PBEsol calculations in the unnamed code gave the change in volume per atom and distance to the site's neighbours listed here for 9 lead-doped crystals that contain sulfur.

| crystal | crystal structure | defect | change in volume (%) | mean distance to neighbours (Å) |
|---|---|---|---|---|
| InCd2AgS4 | I-42m | Pb-doped, cell of 40 atoms | 1.15 | 2.6618 |
| CuAsS | Pnma | Pb-doped, cell of 48 atoms | 1.15 | 2.6965 |
| AgGaS2 | I-42d | Pb-doped, cell of 64 atoms | 1.61 | 2.6491 |
| TlS | I4/mcm | Pb-doped, cell of 32 atoms | -2.11 | 3.2339 |
| ZnS | zinc blende | Pb-doped, cell of 32 atoms | 3.86 | 2.7403 |
| SrSnS3 | Pnma | Pb-doped, cell of 40 atoms | 0.59 | 2.6917 |
| AlIn3S6 | R3 | Pb-doped, cell of 40 atoms | 3.19 | 2.7260 |
| ZnAg2SnS4 | I-42m | Pb-doped, cell of 32 atoms | 0.87 | 2.5514 |
| Cu2BiSbS4 | Pmn2_1 | Pb-doped, cell of 32 atoms | 1.19 | 2.7476 |

Of all entries, Pb-doped ZnS has the largest change in volume per atom (3.86 %) and Pb-doped TlS the smallest change in volume per atom (-2.11 %). The distance to the site's neighbours says little about the change in volume per atom in this set of crystals. Similar distance to the site's neighbours does not mean similar change in volume per atom: Pb-doped ZnS and Pb-doped Cu2BiSbS4 have 2.7403 Å and 2.7476 Å, but 3.86 % and 1.19 %.